Calculated values of maximum gap near the Fermi level and distance to the site's neighbours for 15 point defects in crystals that contain sulfur follow. Method: PBEsol, program: unnamed code.

```json
[
  {"crystal": "CuSbS2", "crystal structure": "Pnma", "defect": "Ga-doped, cell of 32 atoms", "max. gap near the Fermi level (eV)": 0.61, "mean distance to neighbours (Å)": 2.2130},
  {"crystal": "LaGaS2O", "crystal structure": "Pbcm", "defect": "P-doped, cell of 40 atoms", "max. gap near the Fermi level (eV)": 1.48, "mean distance to neighbours (Å)": 2.2490},
  {"crystal": "NbCu3S4", "crystal structure": "P-43m", "defect": "Ti-doped, cell of 32 atoms", "max. gap near the Fermi level (eV)": 1.61, "mean distance to neighbours (Å)": 2.2649},
  {"crystal": "CuInS2", "crystal structure": "I-42d", "defect": "Ir-doped, cell of 40 atoms", "max. gap near the Fermi level (eV)": 0.27, "mean distance to neighbours (Å)": 2.2759},
  {"crystal": "PtS", "crystal structure": "P4_2/mmc", "defect": "2.78% As, −0.75% biaxial strain in the (001) plane", "max. gap near the Fermi level (eV)": 0.49, "mean distance to neighbours (Å)": 2.3651},
  {"crystal": "SiS2", "crystal structure": "–", "defect": "6.25% Ga, sheet", "max. gap near the Fermi level (eV)": 1.14, "mean distance to neighbours (Å)": 2.4141},
  {"crystal": "ZrP2S6", "crystal structure": "P4_2/m", "defect": "Sn-doped, cell of 36 atoms", "max. gap near the Fermi level (eV)": 1.46, "mean distance to neighbours (Å)": 2.4220},
  {"crystal": "GaIn5S6", "crystal structure": "–", "defect": "Ge-doped, sheet, cell of 36 atoms", "max. gap near the Fermi level (eV)": 1.64, "mean distance to neighbours (Å)": 2.4600},
  {"crystal": "Zn2SeS", "crystal structure": "P3m1", "defect": "Cd-doped, cell of 36 atoms", "max. gap near the Fermi level (eV)": 1.44, "mean distance to neighbours (Å)": 2.5342},
  {"crystal": "MgCd5S6", "crystal structure": "P3m1", "defect": "As-doped, cell of 36 atoms", "max. gap near the Fermi level (eV)": 0.89, "mean distance to neighbours (Å)": 2.5707},
  {"crystal": "Mg2SeS", "crystal structure": "P-4m2", "defect": "As-doped, cell of 32 atoms", "max. gap near the Fermi level (eV)": 1.82, "mean distance to neighbours (Å)": 2.5874},
  {"crystal": "CsAg3S2", "crystal structure": "C2/m", "defect": "As-doped, cell of 36 atoms", "max. gap near the Fermi level (eV)": 0.29, "mean distance to neighbours (Å)": 2.5929},
  {"crystal": "CdAg2SnSeS3", "crystal structure": "Cm", "defect": "16.7% Cl", "max. gap near the Fermi level (eV)": 0.39, "mean distance to neighbours (Å)": 2.7653},
  {"crystal": "In2SeS", "crystal structure": "–", "defect": "Br-doped, sheet, cell of 36 atoms", "max. gap near the Fermi level (eV)": 1.59, "mean distance to neighbours (Å)": 2.8071},
  {"crystal": "Cd4Hg2SeS5", "crystal structure": "Cm", "defect": "Cl-doped, cell of 36 atoms", "max. gap near the Fermi level (eV)": 0.26, "mean distance to neighbours (Å)": 2.8270}
]
```

As-doped Mg2SeS has the largest maximum gap near the Fermi level in the table, 1.82 eV, and Cl-doped Cd4Hg2SeS5 the smallest, 0.26 eV. In this set, maximum gap near the Fermi level shows no clear dependence on distance to the site's neighbours.

The 3 crystals that contain cadmium have a mean maximum gap near the Fermi level of 0.51 eV, the others one of 1.15 eV. A pair close in distance to the site's neighbours is As-doped Mg2SeS and As-doped CsAg3S2 (2.5874 Å, 2.5929 Å). Their maximum gaps near the Fermi level are 1.82 eV and 0.29 eV.